For 11 crystals of three elements, the densities of states near the Fermi level were calculated with vdW-DF-cx using SIESTA. The results are given in the table. The structures used in these calculations had previously been relaxed with PBE. Unlike the other columns, the mean atomic mass was derived from the formula.

```
crystal    structure  mean atomic mass (u)  DOS within 0.2 eV of the Fermi level (states/eV per atom)
HfWO4          I-4m2                  71.1                                                       0.49
RuBiO3           R3c                  71.6                                                       0.68
V2W3N5         P-6m2                  72.3                                                       0.37
TaNbC2          R-3m                  74.5                                                       0.34
InNi2Bi       Pmn2_1                 110.3                                                       0.68
TaMoB2          R-3m                  74.6                                                       0.33
Al2Cu3Ag3       R-3m                  71.0                                                       0.27
Al2Cu2Ag         R3m                  57.8                                                       0.29
Ba3Al2Si2       Immm                  74.6                                                       0.47
Al2Cu3Ir3       R-3m                 102.7                                                       0.65
Hf2InC      P6_3/mmc                 121.0                                                       0.25
```

RuBiO3 and Al2Cu3Ag3 have nearly the same mean atomic mass (71.6 u and 71.0 u) but clearly different values of density of states near the Fermi level (0.68 states/eV per atom and 0.27 states/eV per atom). Sorting the crystals by mean atomic mass does not produce any clear ordering in density of states near the Fermi level.